Using the unnamed code with HSE06, we computed the lattice parameter c and mean nearest-neighbour distance for a set of 10 crystals of space group R-3c, listed in the table that follows. The column with the mean atomic mass needs no calculation, since it follows from the chemical formula.

<table>
<tr><th>crystal</th><th>c (Å)</th><th>mean nearest-neighbour distance (Å)</th><th>mean atomic mass (u)</th></tr>
<tr><td>SeO3</td><td>12.11</td><td>1.7890</td><td>31.7</td></tr>
<tr><td>TeO3</td><td>13.01</td><td>1.9048</td><td>43.9</td></tr>
<tr><td>Y2O3</td><td>15.08</td><td>2.2323</td><td>45.2</td></tr>
<tr><td>SrZrO3</td><td>14.16</td><td>2.1760</td><td>45.4</td></tr>
<tr><td>In2O3</td><td>14.57</td><td>2.1248</td><td>55.5</td></tr>
<tr><td>TeS3</td><td>12.80</td><td>2.6450</td><td>55.9</td></tr>
<tr><td>SrHfO3</td><td>14.12</td><td>2.1690</td><td>62.8</td></tr>
<tr><td>Pd3C</td><td>14.12</td><td>2.0477</td><td>82.8</td></tr>
<tr><td>CuAg2Sn3</td><td>16.25</td><td>2.7426</td><td>105.9</td></tr>
<tr><td>CuAu2Sn3</td><td>16.14</td><td>2.7071</td><td>135.6</td></tr>
</table>

Crystals with a larger mean nearest-neighbour distance mostly have a larger lattice parameter c as well, though the trend is not strict. Not every crystal fits, though. TeS3 has a mean nearest-neighbour distance of 2.6450 Å against 2.1248 Å for In2O3, but its lattice parameter c, at 12.80 Å, is smaller than the 14.57 Å of In2O3. CuAg2Sn3 stands out with the largest mean nearest-neighbour distance in the table (2.7426 Å), and SeO3 has the smallest mean nearest-neighbour distance (1.7890 Å).